## Volume per atom and density for a set of crystals that contain silicon

For 13 crystals that contain silicon, the volume per atom and density below were computed with PET-OMat-S using UPET.

```
crystal             volume per atom (Å³)  density (g/cm³)
Ti2Pt2SiGe (P-4m2)                17.480             9.29
Ta2WMoSi8 (Cmm2)                  14.188             8.45
NbWSi4 (F222)                     14.249             7.56
TiNi2WSi4 (P2/m)                  13.364             7.17
Zr6SiSnB (P-62c)                  19.807             6.57
Si3Sn2Pb3 (P3m1)                  31.951             6.13
Ti3SiSe8 (C2/m)                   21.796             5.10
SiGe5C2 (P-42m)                   17.076             5.05
Zn2Si2As3P (C2)                   21.459             4.28
Na2CoSiO4 (C2/m)                   9.899             4.13
Si3Ge2 (C2/m)                     21.616             3.53
ZnSiP2 (I-42d)                    19.312             3.34
BeSiP2 (R3m)                      16.806             2.45
```

- The density does not follow the volume per atom in any clear way here.
- Density is the mean atomic mass divided by the volume per atom. With mass in u and volume in Å³, multiplying by 1.6605 gives g/cm³.
- Mean volume per atom: 13.934 Å³ for the 3 crystals that contain tungsten, 19.720 Å³ for the rest.